We calculated the volume per atom and density of 17 crystals that contain cobalt. The method was MACE-MPA-0. The program was MACE. The results are collected in the table below. The column with the mean atomic mass needs no calculation. You can get it from the formula alone.

```
crystal	structure	volume per atom (Å³)	mean atomic mass (u)	density (g/cm³)
Co3Si2	P-6m2	12.0	46.6	6.5
Co3Si	P6_3/mmc	10.7	51.2	8.0
Co2Cu2N	P4/mmm	10.8	51.8	8.0
VCo2	CdI2 type	11.5	56.3	8.1
Fe4Co	I4/m	11.8	56.5	8.0
CoNi	R-3m	11.0	58.8	8.9
MnCoNiGe	F-43m	12.1	61.3	8.4
InFe2Co4Sb	R-3m	13.3	73.0	9.1
HfCo4Ge6	I-42m	14.8	77.3	8.7
CoMo	P4/mmm	13.4	77.4	9.6
TiTa2NbCo8	R3m	12.7	81.2	10.6
Co2AgPd	P2/m	14.0	83.0	9.8
CoAg	Cmmm	14.8	83.4	9.3
Fe3CoNi5Pt3	Pmmm	12.5	92.1	12.2
MnCoSn4	I422	19.5	98.1	8.3
Fe3CoNiPt3	P2/m	13.4	108.8	13.5
Ta7Co6	R-3m	14.4	124.6	14.4
```

Which crystal has the largest volume per atom? The answer is MnCoSn4, with 19.5 Å³. The smallest volume per atom is found for Co3Si, with 10.7 Å³. A pattern appears when we sort by mean atomic mass. As the mean atomic mass becomes higher, the volume per atom mostly becomes larger. Some crystals may break the pattern.

The trend has exceptions, and Fe3CoNi5Pt3 and HfCo4Ge6 are one example. Fe3CoNi5Pt3 has a higher mean atomic mass than HfCo4Ge6 (92.1 u versus 77.3 u). Still, the volume per atom of Fe3CoNi5Pt3 is smaller (12.5 Å³ versus 14.8 Å³). CoNi and Co3Si2 give a further exception. Look first at the mean atomic mass. CoNi has 58.8 u, and Co3Si2 has 46.6 u. Now look at the volume per atom. CoNi has 11.0 Å³, and Co3Si2 has 12.0 Å³. So the volume per atom of CoNi is smaller, even though its mean atomic mass is higher.